### Point defects in crystals that contain silver: computed gap between filled and empty levels and maximum atomic spin moment

The following table holds the gap between filled and empty levels and maximum atomic spin moment of 10 point defects in crystals that contain silver. All values come from calculations with r2SCAN in VASP 6.6.1.

```
crystal     crystal structure                               defect  gap between filled and empty levels (eV)  max. spin moment of an atom (μB)
Cu2AgPS4                I-42m           Mn-doped, cell of 32 atoms                                     0.217                              3.81
BaTiAg2S4                I222  Ti-on-Ag antisite, cell of 32 atoms                                     0.266                              1.30
Cs2InAgBr6              Fm-3m                             8.33% Se                                     0.536                              0.47
Mg2InAgS4               I-42m                                5% Bi                                     0.728                              0.32
ZnAg2SnS4              Pmn2_1           As-doped, cell of 32 atoms                                     0.153                              0.25
TlAgGeF6                F-43m  Ge-on-Ag antisite, cell of 36 atoms                                     0.000                              0.22
GaAgO2                   R-3m           Pb-doped, cell of 28 atoms                                     0.000                              0.18
AlAgO2                   R-3m           Hg-doped, cell of 28 atoms                                     0.000                              0.13
AgIO3                    P6_3                              16.7% W                                     0.000                              0.07
AlAgS2                  I-42d           Cd-doped, cell of 32 atoms                                     0.000                              0.05
```

The 3 crystals that contain oxygen have a mean gap between filled and empty levels of 0.000 eV, and the others have one of 0.271 eV. In most cases a larger gap between filled and empty levels comes with a larger maximum atomic spin moment. A comparison of Mg2InAgS4 with 5% Bi and Mn-doped Cu2AgPS4 runs against this tendency. Mg2InAgS4 with 5% Bi has the larger gap between filled and empty levels of the two (0.728 eV against 0.217 eV), while its maximum atomic spin moment (0.32 μB) is smaller than that of Mn-doped Cu2AgPS4 (3.81 μB).